**Results for crystals of space group P2: minimum optical phonon frequency, bulk modulus and shear modulus**

The following table holds minimum optical phonon frequency, bulk modulus and shear modulus of 12 crystals of space group P2, as computed with PBEsol in VASP.

<table>
<tr><th>crystal</th><th>min. optical phonon at Γ (cm⁻¹)</th><th>bulk modulus (GPa)</th><th>shear modulus (GPa)</th></tr>
<tr><td>TiSiO4</td><td>29.96</td><td>13.7</td><td>18.71</td></tr>
<tr><td>ZnCdW2O8</td><td>72.43</td><td>139.1</td><td>42.30</td></tr>
<tr><td>MgZnMo2O8</td><td>99.24</td><td>144.8</td><td>43.25</td></tr>
<tr><td>HfTi2SnO8</td><td>106.01</td><td>184.5</td><td>49.00</td></tr>
<tr><td>MgZnW2O8</td><td>95.24</td><td>152.2</td><td>62.49</td></tr>
<tr><td>LuScTa2O8</td><td>97.56</td><td>162.9</td><td>65.34</td></tr>
<tr><td>GaCuW2O8</td><td>99.10</td><td>175.2</td><td>67.63</td></tr>
<tr><td>MgZnTe2O8</td><td>136.08</td><td>138.5</td><td>69.97</td></tr>
<tr><td>Sc2TaNbO8</td><td>126.12</td><td>179.1</td><td>70.09</td></tr>
<tr><td>LuYTa2O8</td><td>107.15</td><td>152.9</td><td>73.61</td></tr>
<tr><td>TaNbGa2O8</td><td>125.96</td><td>207.8</td><td>84.23</td></tr>
<tr><td>SiSn3O8</td><td>140.93</td><td>208.1</td><td>95.48</td></tr>
</table>

- Among these crystals, SiSn3O8 shows the highest bulk modulus (208.1 GPa), while TiSiO4 shows the lowest (13.7 GPa).
- We see a general tendency for a higher bulk modulus to go with a higher shear modulus.
- Not every pair follows the pattern. For HfTi2SnO8 and MgZnTe2O8, the bulk moduli are 184.5 GPa and 138.5 GPa, so HfTi2SnO8 has the higher bulk modulus, yet the shear moduli are 49.00 GPa and 69.97 GPa, and the shear modulus of HfTi2SnO8 is the lower one.